Data for crystals that contain magnesium: band gaps

This table holds calculated band gaps for 8 crystals that contain magnesium. I ran the calculations in GPAW 26.7.0 at the PW91 level. I had relaxed the crystal structures with r2SCAN before these calculations. The mean atomic mass in the table is not a calculated result. It follows from the formula.

| crystal | structure | mean atomic mass (u) | band gap (eV) |
|---|---|---|---|
| MgAg | Cmcm | 66 | 0.00 |
| Mg3ZnCd4Te5Se3 | Pm | 91 | 0.91 |
| Mg3Si2GeN6 | P31m | 24 | 1.04 |
| MgZnSi2As4 | I-4 | 56 | 1.13 |
| CaMg2CdSe4 | Cm | 65 | 1.93 |
| Mg4TiSnO8 | F-43m | 28 | 3.10 |
| MgO | wurtzite | 20 | 3.59 |
| MgF2 | rutile | 21 | 7.26 |

In most pairs of crystals, the one with the higher mean atomic mass has the smaller band gap. The tendency does not hold for CaMg2CdSe4 and Mg3Si2GeN6. The mean atomic mass of CaMg2CdSe4 is higher (65 u against 24 u), but its band gap (1.93 eV) is larger than that of Mg3Si2GeN6 (1.04 eV). Of the crystals listed, MgF2 has the largest band gap (7.26 eV) and MgAg the smallest band gap (0.00 eV). With PW91, calculated band gaps usually come out smaller than measured values.